Crystals that contain potassium: formation energy, volume per atom and density

This table collects calculated formation energy, volume per atom and density for 13 crystals that contain potassium, obtained with SevenNet-0+D3(BJ) in SevenNet. The mean atomic mass was not calculated with the method above. It follows from the chemical formula.

| crystal | structure | formation energy (eV/atom) | mean atomic mass (u) | volume per atom (Å³) | density (g/cm³) |
|---|---|---|---|---|---|
| KLaTi2O6 | P4/mmm | −3.1789 | 37 | 12.0 | 5.1 |
| KLiTaNbO6 | R3 | −2.6008 | 42 | 12.5 | 5.5 |
| K2CaH2Br2 | P4/mmm | −1.2928 | 40 | 27.8 | 2.4 |
| KBrO3 | R3m | −0.8187 | 33 | 17.3 | 3.2 |
| KLiTaNbSe6 | R3 | −0.7540 | 79 | 24.2 | 5.4 |
| KLaTi2O6 | Amm2 | −3.1789 | 37 | 12.0 | 5.1 |
| KLaTi2O6 | Pmm2 | −3.1789 | 37 | 12.0 | 5.1 |
| KLiS2 | P3m1 | −0.9707 | 28 | 23.5 | 1.9 |
| KNaNb2O6 | R3 | −2.4695 | 34 | 14.1 | 4.0 |
| KLaSn2O6 | P4/mmm | −2.2605 | 51 | 13.6 | 6.3 |
| KScZr2O6 | Amm2 | −3.0732 | 36 | 14.3 | 4.2 |
| KLaHfTiO6 | Pmm2 | −3.2880 | 50 | 13.0 | 6.4 |
| K2BaMgP2O8 | P-3m1 | −2.7096 | 31 | 13.3 | 3.8 |

The volume per atom and the formation energy tend to rise together: a larger volume per atom usually goes with a higher formation energy. K2CaH2Br2 and KBrO3 break the pattern. The volume per atom is 27.8 Å³ for K2CaH2Br2 and 17.3 Å³ for KBrO3, yet the formation energy of K2CaH2Br2, −1.2928 eV/atom, is lower than the −0.8187 eV/atom of KBrO3. The 10 crystals that contain oxygen have a mean volume per atom of 13.4 Å³, while the others have one of 25.2 Å³.

Not all of these crystals are known to be makeable, since some exist only on paper, and calculations of this kind do not settle the question.